We calculate the shear modulus and formation energy of 8 crystals that contain niobium with MACE-MPA-0, running MACE 0.3.16, and collect the results in this table. The formula alone fixes the mean atomic mass, so this column is not a calculated result. Some of these crystals exist only on paper, and the calculations do not show whether all of them can be made.

```
crystal              mean atomic mass (u)  shear modulus (GPa)  formation energy (eV/atom)
Ba4Hf3NbO12 (Im-3m)                 68.48                90.68                       -3.37
TaNb3O8 (C2/m)                      48.97                71.81                       -2.65
TiNbN2 (P4/mmm)                     42.20               111.12                       -1.35
Ta2Nb2AsP3 (Cm)                     89.44               117.80                       -0.84
Ta4Nb4SiCN4 (C222)                  85.11                58.84                       -0.62
TiNbCoRu (Imma)                     75.19                36.58                       -0.32
Nb15Sn (Pm-3m)                      94.52                24.74                       -0.04
TiNb3 (Fm-3m)                       81.65                 6.60                        0.02
```

As a rule, though not without exceptions, the shear modulus is lower where the formation energy is higher. Ta2Nb2AsP3 and Ba4Hf3NbO12 run against this tendency: Ta2Nb2AsP3 has the higher formation energy (-0.84 eV/atom against -3.37 eV/atom), yet its shear modulus is higher (117.80 GPa against 90.68 GPa). The table's highest shear modulus belongs to Ta2Nb2AsP3 (117.80 GPa), its lowest to TiNb3 (6.60 GPa).